**Calculated elastic constant C11, formation energy and elastic constant C33 for crystals of space group R-3m that contain tin**

The table below lists the elastic constant C11, formation energy and elastic constant C33 of 9 crystals of space group R-3m that contain tin, as calculated with MACE-MPA-0 in MACE.

| crystal | C11 (GPa) | formation energy (eV/atom) | C33 (GPa) |
|---|---|---|---|
| Cd4SnS5 | 99.7 | −0.49 | 104.16 |
| BeSnSe2 | 60.3 | −0.27 | 116.87 |
| Mn2GaCo4Sn | 310.3 | −0.18 | 335.02 |
| Ni3Cu3Sn2 | 221.1 | −0.06 | 230.29 |
| Hf3Sn3N8 | 298.4 | −0.73 | 274.23 |
| BaSnTe2 | 56.8 | −1.00 | 53.04 |
| Ti5SnN8 | 330.9 | −1.06 | 353.64 |
| Hf5SnN8 | 295.9 | −1.32 | 268.07 |
| Zr5SnN8 | 258.1 | −1.15 | 225.49 |

In this table, the formation energy and the elastic constant C11 show no clear relation. Along Ti5SnN8 −1.06 eV/atom, Zr5SnN8 −1.15 eV/atom, Hf5SnN8 −1.32 eV/atom, where one element descends its group, the formation energy falls steadily.